Crystals of space group Cc that contain tellurium: calculated band gap and formation energy

This entry collects band gap and formation energy for 13 crystals of space group Cc that contain tellurium. The values come from PBEsol calculations carried out in GPAW. No calculation is needed for the mean atomic mass, which is determined by the formula.

```
crystal      mean atomic mass (u)  band gap (eV)  formation energy (eV/atom)
Al2TeSeS                    58.52            2.4                       -0.77
Li3TaTe2Se2                 76.86            2.0                       -0.78
AlGaTeS2                    57.69            1.9                       -0.71
AlGaTeSeS                   67.07            1.8                       -0.64
Cs4SnTeS3                   97.13            1.7                       -0.97
MgCd3Te4                   108.99            1.1                       -0.49
Li2SnTe3                    85.90            1.0                       -0.52
Zn3CdHgTe5                 114.71            0.6                       -0.34
Ag2SiTe3                   104.44            0.2                       -0.03
Ag2PbTe3                   134.29            0.0                       -0.01
Ag2GeTe3                   111.86            0.0                       -0.03
BiSbTe3                    142.71            0.0                       -0.05
ZrSnTeSeS2                  80.10            0.0                       -0.80
```

The formation energy ranges from -0.97 eV/atom for Cs4SnTeS3 to -0.01 eV/atom for Ag2PbTe3. The formation energy and the mean atomic mass tend to go up and down together across the table. The tendency does not hold for Cs4SnTeS3 and AlGaTeS2. Although Cs4SnTeS3 has a higher mean atomic mass (97.13 u, against 57.69 u for AlGaTeS2), its formation energy of -0.97 eV/atom is lower than the -0.71 eV/atom of AlGaTeS2. Splitting the table, the 3 crystals that contain silver give a mean formation energy of -0.02 eV/atom, while the others give -0.61 eV/atom.

It should be borne in mind that such calculations do not establish whether all of these crystals can be made. Some are only on paper.